**Calculated elastic constant C33, volume per atom and effective hole mass of crystals that contain silicon**

For 11 crystals that contain silicon, the table gives the elastic constant C33, volume per atom and effective hole mass as calculated with LDA in CP2K.

\begin{tabular}{lrrr}
\hline
crystal & C33 (GPa) & volume per atom (Å³) & hole mass (mₑ) \\
\hline
Si5GeSn2 (P-42m) & 129.1 & 22.8 & 0.16 \\
ZnGa2SiAs4 (I-42m) & 117.4 & 21.5 & 0.13 \\
SiGe (P-6m2) & 203.2 & 20.6 & 0.19 \\
TiSiS4 (P-4m2) & 41.6 & 20.6 & 0.96 \\
SiGeS4 (P-4m2) & 35.4 & 20.1 & 1.01 \\
SiPbC2 (P3m1) & 404.6 & 13.4 & 0.43 \\
ZnSiN2 (P3m1) & 435.6 & 10.2 & 0.79 \\
SiC (wurtzite) & 577.3 & 10.1 & 0.77 \\
Mg2TiSiO6 (R3) & 302.0 & 9.3 & 1.67 \\
ZnSiN2 (R-3m) & 531.2 & 8.4 & 0.66 \\
SiC3 (P-4m2) & 710.7 & 7.7 & 0.45 \\
\hline
\end{tabular}

Of the crystals in the table, SiC3 has the highest elastic constant C33, 710.7 GPa, and SiGeS4 the lowest elastic constant C33, 35.4 GPa. The volume per atom and the elastic constant C33 mostly move in opposite directions: crystals with a larger volume per atom usually show a lower elastic constant C33.

Si5GeSn2 and SiGeS4 go against this tendency: Si5GeSn2 has the larger volume per atom of the two (22.8 Å³ against 20.1 Å³), yet its elastic constant C33, 129.1 GPa, is higher than that of SiGeS4, 35.4 GPa. The mean elastic constant C33 is 564.2 GPa for the 3 crystals that contain carbon and 224.4 GPa for the others.